### Elastic constant C11, longitudinal speed of sound, Young's modulus and formation energy of crystals that contain cadmium

Below are the elastic constant C11, longitudinal speed of sound, Young's modulus and formation energy for 14 crystals that contain cadmium. All values come from PBEsol calculations that I ran in Quantum ESPRESSO.

```
crystal       structure  C11 (GPa)  longitudinal speed of sound (km/s)  Young's modulus (GPa)  formation energy (eV/atom)
Cd3HgTeSe3         P3m1       67.6                                3.26                     38                       −0.42
InCdAsS             R3m       94.2                                4.09                     59                       −0.39
Cd2TeSe           P-4m2       71.3                                3.38                     39                       −0.45
CdAu3        Cu3Au type      166.3                                3.28                     68                       −0.13
MgCdSe2            P3m1       70.4                                3.91                     40                       −0.88
Ti3CdC            Pm-3m      338.8                                7.09                    266                       −0.52
Zn3CdO4           P-43m      156.1                                5.38                     84                       −1.33
Zn2Cd2SeS3         P3m1       93.9                                4.43                     60                       −0.66
Cd2HgTe2Se        I-4m2       68.6                                3.13                     38                       −0.33
CdSe        zinc blende       63.6                                3.59                     42                       −0.56
Be2CdN2           P-3m1      340.0                                6.90                    191                       −0.51
Cd3Cu        Cu3Au type      101.4                                3.35                     53                        0.09
Zn2CdHgSe4          R3m       84.4                                3.65                     52                       −0.49
ZnCdTe2           P-4m2       74.4                                3.48                     48                       −0.37
```

Sorting the table by longitudinal speed of sound puts most crystals in roughly the reverse order by formation energy, so a higher longitudinal speed of sound usually means a lower formation energy. Not every crystal fits. Compared with MgCdSe2, Be2CdN2 has a higher longitudinal speed of sound (6.90 km/s versus 3.91 km/s) but a higher formation energy (−0.51 eV/atom versus −0.88 eV/atom). I find the highest formation energy for Cd3Cu, 0.09 eV/atom, and the lowest formation energy for Zn3CdO4, −1.33 eV/atom.